**Results for point defects in crystals that contain gold: outward shift of the neighbours, maximum shift of a host atom and defect formation energy**

This table holds calculated outward shift of the neighbours, maximum shift of a host atom and defect formation energy for 15 point defects in crystals that contain gold. The method was PET-OMat-S, run in UPET 0.3.1.

\begin{tabular}{lrrrrr}
\hline
crystal & crystal structure & defect & mean outward shift of neighbours (Å) & max. shift of a host atom (Å) & defect formation energy (eV) \\
\hline
YMgAuPb & I-4m2 & Au-on-Pb antisite, −1\% biaxial strain in the (001) plane, cell of 32 atoms & -0.1 & 0.141 & -1.16 \\
Li2AuGe & F-43m & Au vacancy, cell of 31 atoms & -0.1 & 0.185 & 1.63 \\
Li2AuP & P6\_3/mmc & Au vacancy, +1.2\% biaxial strain in the (0001) plane, cell of 71 atoms & -0.1 & 0.554 & 0.65 \\
Ag2AuSn & P4/mmm & Sn vacancy, cell of 31 atoms & -0.1 & 0.068 & 0.74 \\
BaAu5 & P6/mmm & Au vacancy (6-fold site), cell of 35 atoms & -0.1 & 0.070 & 0.64 \\
Au & fcc & Au vacancy, cell of 26 atoms & -0.1 & 0.054 & 0.24 \\
Au2Bi & cubic Laves & Bi vacancy, cell of 23 atoms & 0.0 & 0.058 & 0.77 \\
Ni4CuAuSn2 & R-3m & Ni vacancy (next to 1 Au, 3 Cu, 6 Ni and 4 Sn), cell of 31 atoms & 0.0 & 0.304 & 0.06 \\
Na4CuAuP2 & C2/m & P vacancy, cell of 31 atoms & 0.0 & 0.157 & 2.17 \\
LaAu2Si2 & I4/mmm & Si-on-Au antisite, cell of 25 atoms & 0.0 & 0.062 & 1.33 \\
Cd8Au5 & I-43m & Au vacancy (12-fold site), cell of 25 atoms & 0.0 & 0.696 & -0.28 \\
Au2PbP2 & Cmcm & Pb vacancy, cell of 29 atoms & 0.0 & 0.048 & 0.27 \\
Ti6AgAu & Fm-3m & Ag-on-Ti antisite, cell of 32 atoms & 0.0 & 0.026 & 0.38 \\
AuPt & R-3m & Au-on-Pt antisite, cell of 32 atoms & 0.0 & 0.034 & 0.04 \\
Mg6AgAu & P4/mmm & Mg-on-Au antisite, cell of 32 atoms & 0.1 & 0.088 & 1.67 \\
\hline
\end{tabular}

No clear trend links the defect formation energy to the outward shift of the neighbours in these crystals.

The defects considered are neutral. Energies use the pure elements as the source and sink of atoms.